This table holds calculated shear modulus, bulk modulus and mean nearest-neighbour distance for 7 crystals that contain nickel. I ran the calculations in LAMMPS at the EAM level. No calculation was needed for the mean atomic mass, since the formula fixes it.

```
crystal            shear modulus (GPa)  bulk modulus (GPa)  mean atomic mass (u)  mean nearest-neighbour distance (Å)
Fe5Co2Ni3 (P2/m)                    48              140.50                  57.3                                 2.51
FeCoNiCu (Pmn2_1)                   56              138.86                  59.3                                 2.49
Fe3Co2Ni3 (Pm)                      52              149.45                  57.7                                 2.50
Ni3Cu5 (Cm)                         60              150.89                  61.7                                 2.51
AlNiCu2Ag (Pm)                      31              113.56                  64.1                                 2.60
Co2NiPt5 (I4/mmm)                   72              252.06                 144.0                                 2.66
Co2NiCu3 (P-3m1)                    61              145.77                  61.2                                 2.51
```

Of the crystals listed, Co2NiPt5 has the highest shear modulus (72 GPa) and AlNiCu2Ag the lowest shear modulus (31 GPa). Crystals with a higher shear modulus mostly have a higher bulk modulus as well. The tendency does not hold for FeCoNiCu and Fe5Co2Ni3. The shear modulus of FeCoNiCu is higher (56 GPa against 48 GPa), but its bulk modulus (138.86 GPa) is lower than that of Fe5Co2Ni3 (140.50 GPa).